**Band gap and density of crystals of three elements**

Listed below are 12 crystals of three elements together with their band gap and density, each obtained from a WC calculation in GPAW 26.7.0.

```
crystal,structure,band gap (eV),density (g/cm³)
YSc2N3,P-3m1,0.00,5.03
ZrInAu,half-Heusler,0.46,10.10
OsTeSe,Pmn2_1,0.55,10.73
CaMg2Sb2,P-3m1,0.72,3.97
ScTaO4,I-4m2,2.67,6.13
RbHgF3,cubic perovskite,0.60,6.05
BNO4,I-4,6.52,3.06
RbMnSb,P4/nmm,0.00,4.77
Nb2AlCu,Pmmm,0.00,7.39
GaBP2,P-4m2,0.19,3.76
ZrSF2,P4/mmm,1.19,3.21
Mg4SiGe,P4/mmm,0.00,2.57
```

Within this set, knowing the density of a crystal says little about its band gap. In terms of density, OsTeSe (10.73 g/cm³) and Mg4SiGe (2.57 g/cm³) mark the two ends of the range.